Crystals that contain iridium, calculated longitudinal speed of sound, Young's modulus and Poisson's ratio

Given below: longitudinal speed of sound, Young's modulus and Poisson's ratio of 11 crystals that contain iridium. All values were calculated with PET-OMat-S, using UPET.

```
crystal             longitudinal speed of sound (km/s)  Young's modulus (GPa)  Poisson's ratio
TiIrSi2 (Pmmm)                                   4.989                     95           0.4104
Ir2SiGe (P2_1)                                   4.612                    181           0.3564
CuIr (WC type)                                   4.570                    214           0.3390
V3Ir4W (Imm2)                                    5.068                    275           0.3335
TiIr2WO8 (Immm)                                  6.286                    247           0.3275
PdIrGe2 (P2_1/c)                                 4.474                    160           0.3178
Al4NiPtIr2 (Pm)                                  5.033                    200           0.3149
Zr4Ir7Ge6 (Im-3m)                                4.990                    241           0.2931
Ir3Ru3W2 (P-6m2)                                 5.558                    451           0.2602
ZrIr3 (Cu3Au type)                               5.145                    387           0.2528
CoIr3 (Cu3Au type)                               5.060                    418           0.2433
```

Of all entries, Ir3Ru3W2 has the highest Young's modulus and TiIrSi2 the lowest: 451 GPa and 95 GPa. In most cases, the crystal with the higher longitudinal speed of sound also has the higher Young's modulus. Counterexample: TiIr2WO8 and CoIr3. Longitudinal speed of sound: 6.286 km/s and 5.060 km/s. Young's modulus: 247 GPa and 418 GPa. So TiIr2WO8 has the higher longitudinal speed of sound and yet the lower Young's modulus. The longitudinal speed of sound of TiIrSi2, 4.989 km/s, is close to that of Zr4Ir7Ge6, 4.990 km/s. Their Young's moduli, 95 GPa and 241 GPa, are not.